We calculated distance to the site's neighbours and maximum gap near the Fermi level for 10 aluminium-doped crystals. The method was PBEsol, and the program was VASP.

| crystal | crystal structure | defect | mean distance to neighbours (Å) | max. gap near the Fermi level (eV) |
|---|---|---|---|---|
| SiO2 | P1 | Al-doped, cell of 24 atoms | 1.74 | 5.5 |
| Li4GeO4 | Cmcm | Al-doped, cell of 36 atoms | 1.77 | 4.1 |
| TiSiO4 | P2 | Al-doped, cell of 36 atoms | 1.75 | 3.8 |
| ZrZnO3 | R3c | Al-doped, cell of 40 atoms | 1.88 | 3.6 |
| SiGeO4 | I4_1md | Al-doped, cell of 36 atoms | 1.88 | 3.3 |
| YAuO2 | P6_3/mmc | Al-doped, cell of 32 atoms | 1.99 | 1.8 |
| TiGeO3 | – | Al-doped, sheet, cell of 30 atoms | 1.81 | 1.7 |
| MgCdSeS | P3m1 | Al-doped, cell of 36 atoms | 2.39 | 1.6 |
| Ga2In2GeO8 | Cm | Al-doped, cell of 26 atoms | 1.95 | 1.6 |
| Zn2Cd2SeS3 | P3m1 | Al-doped, cell of 32 atoms | 2.38 | 1.1 |

Of all entries, Al-doped SiO2 has the largest maximum gap near the Fermi level (5.5 eV). Al-doped Zn2Cd2SeS3 has the smallest (1.1 eV). As a tendency, a larger maximum gap near the Fermi level goes with a smaller distance to the site's neighbours.

The tendency does not hold for Al-doped ZrZnO3 and Al-doped TiGeO3. Al-doped ZrZnO3 has a larger maximum gap near the Fermi level (3.6 eV vs. 1.7 eV). Its distance to the site's neighbours is nonetheless larger (1.88 Å vs. 1.81 Å). The 3 crystals that contain silicon have a mean maximum gap near the Fermi level of 4.2 eV. The others average 2.2 eV.